Each row of the table is one of 7 crystals of space group I-42d that contain oxygen, and the columns give the formation energy, volume per atom and lattice parameter c. These numbers were not measured but calculated, with SevenNet-l3i5 in SevenNet.

```
crystal   formation energy (eV/atom)  volume per atom (Å³)   c (Å)
Mg2SiO4                        -2.77                11.610  6.5700
CaGeH2O4                       -1.83                10.541  6.5805
SrGeH2O4                       -1.84                11.711  6.8108
GePbH2O4                       -1.30                12.061  6.8885
Mg2TiO4                        -2.84                13.035  6.9996
BaGeH2O4                       -1.82                13.230  7.1504
SiO2                           -2.80                15.712  7.3760
```

The crystal with the largest lattice parameter c is SiO2 (7.3760 Å), and the one with the smallest lattice parameter c is Mg2SiO4 (6.5700 Å). As a rule, crystals with a larger volume per atom also have a larger lattice parameter c, though the rule does not hold in every case. One exception is given by Mg2SiO4 and CaGeH2O4, with values of volume per atom of 11.610 Å³ and 10.541 Å³ and values of lattice parameter c of 6.5700 Å and 6.5805 Å. Here the crystal with the larger volume per atom, Mg2SiO4, has the smaller lattice parameter c. A simple series shows a clear trend. In CaGeH2O4 6.5805 Å, SrGeH2O4 6.8108 Å, BaGeH2O4 7.1504 Å, one element is replaced by the next one down its group, and each replacement raises the lattice parameter c.

Calculations of this kind do not tell us whether all of these crystals can actually be made. Some of them exist only on paper.